# Results for films with (001) faces: density of states near the Fermi level and work function

The table lists 16 films with (001) faces with their density of states near the Fermi level and work function. All values were calculated with PBEsol in SIESTA. The structures used here come from an earlier relaxation with r2SCAN.

```
crystal       crystal structure    film  DOS within 0.2 eV of the Fermi level (states/eV per atom)  work function (eV)
LaBi(001)             rock salt  13.1 Å                                                      0.122                 3.5
YC2(001)                 I4/mmm  12.3 Å                                                      0.292                 4.3
ZrN(001)              rock salt  20.5 Å                                                      0.345                 2.1
Cu5Pt(001)                 P2/m  18.7 Å                                                      0.348                 5.0
Co2MoB4(001)               Immm  18.5 Å                                                      0.355                 4.9
HfGe2(001)                 Cmcm   7.5 Å                                                      0.394                 4.2
NiSi(001)                  Pnma  13.8 Å                                                      0.405                 4.4
YGe3(001)                  Cmcm   7.8 Å                                                      0.412                 4.0
SrSnP(001)               P4/nmm   8.9 Å                                                      0.494                 4.5
Sr2FeO3(001)               Immm  12.4 Å                                                      0.498                 0.8
BaPtGe(001)               P2_13  10.1 Å                                                      0.526                 2.5
CoWP(001)                  Pnma  10.0 Å                                                      0.625                 4.1
Pd4Se(001)              P-42_1c   8.5 Å                                                      0.788                 4.7
LaSi(001)                  Pnma   6.0 Å                                                      0.882                 2.0
NbPt8(001)               I4/mmm   7.8 Å                                                      1.096                 5.1
RhRu(001)                  C2/m   4.1 Å                                                      1.553                 4.9
```

Among these crystals, the density of states near the Fermi level of RhRu(001) is highest, namely 1.553 states/eV per atom. That of LaBi(001) is lowest, namely 0.122 states/eV per atom. The table gives no sign of a clear link between the work function and the density of states near the Fermi level.